This table holds 7 films with (111) faces. Its columns give the surface energy, ionisation energy, minimum direct gap and mean nearest-neighbour distance. All values came from PBE calculations in Quantum ESPRESSO 7.5.

```
crystal       crystal structure    film  surface energy (J/m²)  ionisation energy (eV)  minimum direct gap (eV)  mean nearest-neighbour distance (Å)
CaF2(111)              fluorite   9.6 Å                    0.4                     8.0                     6.81                               2.3727
SrF2(111)              fluorite  13.5 Å                    0.3                     7.7                     6.46                               2.5137
PbF2(111)              fluorite  10.4 Å                    0.2                     6.7                     4.33                               2.5244
Rb2S(111)          antifluorite   9.0 Å                    0.1                     2.9                     1.89                               3.3921
K2PtBr6(111)              Fm-3m  18.3 Å                    0.1                     6.3                     1.28                               2.7479
Ag2O(111)                 Pn-3m   5.6 Å                    0.5                     5.4                     0.69                               2.0858
Cu2O(111)                 Pn-3m   9.9 Å                    0.7                     4.8                     0.53                               1.8582
```

Mean nearest-neighbour distance and surface energy tended to move in opposite directions. A larger mean nearest-neighbour distance usually came with a lower surface energy. The mean nearest-neighbour distance ranged from 1.8582 Å for Cu2O(111) to 3.3921 Å for Rb2S(111).